## Calculated density and formation energy for crystals that contain lead

This table holds density and formation energy for 10 crystals that contain lead. The values come from r2SCAN calculations in the unnamed code.

```
crystal,density (g/cm³),formation energy (eV/atom)
Na9Pb4 (Cmcm),4.5,-0.24
Si4GePbN8 (Pm),5.1,-0.59
Si2Ge3Pb (I-4m2),5.5,0.16
Ba2NbPbO6 (Amm2),6.8,-2.59
BaZr2PbO6 (P4/mmm),7.1,-3.13
LaInPb (I4_1md),8.0,-0.51
HgPb2F6 (I4/mmm),8.4,-2.15
GaPb2SbO6 (P4/mmm),9.3,-1.53
CuHgPb2O4 (P4/mmm),9.4,-0.82
Th3Pb2 (P4/mbm),11.6,-0.43
```

The formation energy ranges from -3.13 eV/atom for BaZr2PbO6 to 0.16 eV/atom for Si2Ge3Pb. Knowing the formation energy of a crystal in this table says little about its density. Averaged over the 4 crystals that contain oxygen, the formation energy is -2.02 eV/atom. The remaining crystals average -0.63 eV/atom.